### Mean nearest-neighbour distance, work function and surface energy of films that contain germanium from calculation

The following table gives the mean nearest-neighbour distance, work function and surface energy for 13 films that contain germanium. These values come from r2SCAN calculations carried out in the unnamed plane-wave code.

| crystal | crystal structure | film | mean nearest-neighbour distance (Å) | work function (eV) | surface energy (J/m²) |
|---|---|---|---|---|---|
| Ni2SiGe(100) | P2_1 | 9.1 Å | 2.327 | 4.69 | 0.581 |
| Si3Ge6SnPb2(10-10) | P31m | 12.4 Å | 2.493 | 4.17 | 0.639 |
| Pt2SiGe(100) | Pmma | 5.0 Å | 2.437 | 4.81 | 0.663 |
| ThGe2(100) | Cmmm | 8.0 Å | 2.734 | 4.09 | 1.115 |
| VGe2(11-20) | P6_222 | 4.0 Å | 2.474 | 4.56 | 1.191 |
| Y2Ni2Ge(100) | Immm | 8.2 Å | 2.559 | 3.46 | 1.420 |
| ZrTiSi2Ge2(100) | C2 | 6.6 Å | 2.592 | 4.12 | 1.581 |
| TiPdGe(10-10) | P-62m | 7.6 Å | 2.544 | 4.34 | 1.716 |
| CoNiSiGe(001) | P2_1/m | 17.6 Å | 2.272 | 4.37 | 1.809 |
| V2Ru3Ge2(11-20) | R3m | 4.1 Å | 2.367 | 4.48 | 2.117 |
| W2Si3Ge(010) | Amm2 | 4.6 Å | 2.535 | 4.55 | 2.168 |
| Zr3Ti3SiGe2(10-10) | P-62m | 6.1 Å | 2.638 | 3.56 | 2.281 |
| HfNiGe(110) | half-Heusler | 6.1 Å | 2.446 | 4.21 | 2.383 |

Across these crystals, the surface energy does not follow the work function in any clear way. The surface energy is highest for HfNiGe(110) (2.383 J/m²) and lowest for Ni2SiGe(100) (0.581 J/m²).